The mean nearest-neighbour distance and density of crystals of two elements

Calculations with LDA in the unnamed code give the mean nearest-neighbour distance and density of the 13 crystals of two elements collected in the table. The mean atomic mass needs no calculation of this kind, since it follows from the formula alone.

| crystal | mean nearest-neighbour distance (Å) | mean atomic mass (u) | density (g/cm³) |
|---|---|---|---|
| BaAu5 (P6/mmm) | 2.8544 | 187.03 | 14.953 |
| Ta2W (P-3m1) | 2.7614 | 181.91 | 18.320 |
| SrAu5 (P6/mmm) | 2.8413 | 178.75 | 14.794 |
| CoRe3 (P6_3/mmc) | 2.6337 | 154.39 | 19.501 |
| Te5Se (C2) | 2.7919 | 119.50 | 6.636 |
| InSb (zinc blende) | 2.7931 | 118.29 | 5.855 |
| TaC (WC type) | 2.2417 | 96.48 | 14.436 |
| TeSe2 (C2) | 2.5549 | 95.18 | 6.226 |
| LaZn2 (P6/mmm) | 2.7944 | 89.89 | 7.215 |
| WSi2 (P6/mmm) | 2.4989 | 80.00 | 9.835 |
| RuSi (P2_13) | 2.3647 | 64.58 | 8.457 |
| MnNi3 (Cu3Au type) | 2.4440 | 57.75 | 9.290 |
| VO (I-4m2) | 1.9218 | 33.47 | 5.601 |

- There is a tendency for mean atomic mass and mean nearest-neighbour distance to go together: a higher mean atomic mass generally comes with a larger mean nearest-neighbour distance.
- Compare CoRe3 with LaZn2. The mean atomic mass of CoRe3 is 154.39 u, that of LaZn2 89.89 u, and yet the mean nearest-neighbour distance of CoRe3 (2.6337 Å) is smaller than that of LaZn2 (2.7944 Å).
- A similar departure is seen with TaC and WSi2. The mean atomic mass of TaC is higher than that of WSi2, 96.48 u against 80.00 u, but its mean nearest-neighbour distance, 2.2417 Å, is smaller than that of WSi2, which is 2.4989 Å.
- No crystal in the table exceeds BaAu5 in mean nearest-neighbour distance, which reaches 2.8544 Å there, and none falls below VO, at 1.9218 Å.